This table contains calculated ionisation energy and band gap for 6 films with (111) faces. Method: HSE06+D3(BJ). Program: VASP. Structures: relaxed with PBEsol prior to the calculations reported here.

```
crystal,crystal structure,film,ionisation energy (eV),band gap (eV)
Ag8SO3(111),–,"11 Å, S at the surface",5.943,1.75
Ag8SeO3(111),–,"11 Å, Se at the surface",5.858,1.75
Ag2O(111),–,"11 Å, O at the surface",5.731,1.50
Cs2SnI6(111),Fm-3m,20.0 Å,6.267,0.93
Mg2Ge(111),antifluorite,14.7 Å,3.489,0.85
Cs2GeI6(111),Fm-3m,19.6 Å,6.076,0.23
```

Sorting the entries by band gap does not bring the ionisation energy into any clear order. Mean band gap: 1.67 eV for the 3 crystals that contain oxygen, 0.67 eV for the rest.